**Crystals with the rock-salt structure and their calculated mean nearest-neighbour distance, elastic constant C11 and elastic constant C12**

This table gathers calculated values of the mean nearest-neighbour distance, elastic constant C11 and elastic constant C12 for 16 crystals with the rock-salt structure. All of them come from SevenNet-0 calculations run in SevenNet.

```json
[
  {"crystal": "MoC", "mean nearest-neighbour distance (Å)": 2.19, "C11 (GPa)": 475.7, "C12 (GPa)": 295.48},
  {"crystal": "VC", "mean nearest-neighbour distance (Å)": 2.08, "C11 (GPa)": 376.4, "C12 (GPa)": 245.33},
  {"crystal": "ZrN", "mean nearest-neighbour distance (Å)": 2.31, "C11 (GPa)": 467.1, "C12 (GPa)": 160.53},
  {"crystal": "TiC", "mean nearest-neighbour distance (Å)": 2.17, "C11 (GPa)": 553.8, "C12 (GPa)": 130.36},
  {"crystal": "VSi", "mean nearest-neighbour distance (Å)": 2.45, "C11 (GPa)": 282.7, "C12 (GPa)": 48.03},
  {"crystal": "YP", "mean nearest-neighbour distance (Å)": 2.84, "C11 (GPa)": 179.0, "C12 (GPa)": 42.95},
  {"crystal": "HfGe", "mean nearest-neighbour distance (Å)": 2.72, "C11 (GPa)": 232.2, "C12 (GPa)": 42.93},
  {"crystal": "LiCl", "mean nearest-neighbour distance (Å)": 2.57, "C11 (GPa)": 66.4, "C12 (GPa)": 29.70},
  {"crystal": "BaSe", "mean nearest-neighbour distance (Å)": 3.33, "C11 (GPa)": 79.0, "C12 (GPa)": 21.20},
  {"crystal": "PbS", "mean nearest-neighbour distance (Å)": 3.01, "C11 (GPa)": 110.3, "C12 (GPa)": 19.13},
  {"crystal": "BaS", "mean nearest-neighbour distance (Å)": 3.23, "C11 (GPa)": 75.9, "C12 (GPa)": 16.99},
  {"crystal": "RbF", "mean nearest-neighbour distance (Å)": 2.86, "C11 (GPa)": 44.2, "C12 (GPa)": 15.80},
  {"crystal": "PbSe", "mean nearest-neighbour distance (Å)": 3.11, "C11 (GPa)": 97.0, "C12 (GPa)": 13.48},
  {"crystal": "SnTe", "mean nearest-neighbour distance (Å)": 3.20, "C11 (GPa)": 116.2, "C12 (GPa)": 11.09},
  {"crystal": "PbTe", "mean nearest-neighbour distance (Å)": 3.28, "C11 (GPa)": 97.9, "C12 (GPa)": 7.41},
  {"crystal": "CsCl", "mean nearest-neighbour distance (Å)": 3.50, "C11 (GPa)": 18.1, "C12 (GPa)": 6.39}
]
```

Looking at the elastic constant C11 column, TiC stands at the top with 553.8 GPa, whereas CsCl, at 18.1 GPa, has the lowest elastic constant C11 of the table. For most pairs of crystals in the table, the one whose elastic constant C11 is higher also has the higher elastic constant C12.

Not every pair fits the tendency. The elastic constant C11 of SnTe (116.2 GPa) is higher than that of LiCl (66.4 GPa), but the elastic constant C12 of SnTe, 11.09 GPa, is lower than the 29.70 GPa found for LiCl. The series PbS 110.3 GPa, PbSe 97.0 GPa, PbTe 97.9 GPa differs in a single element that descends one group, but along it the elastic constant C11 does not move consistently in either direction. With elastic constant C11 values of 475.7 GPa and 467.1 GPa, MoC and ZrN are close in this respect, but their elastic constant C12 values of 295.48 GPa and 160.53 GPa set them clearly apart. The 3 crystals that contain carbon have a mean elastic constant C11 of 468.6 GPa, while the remaining crystals average 143.5 GPa.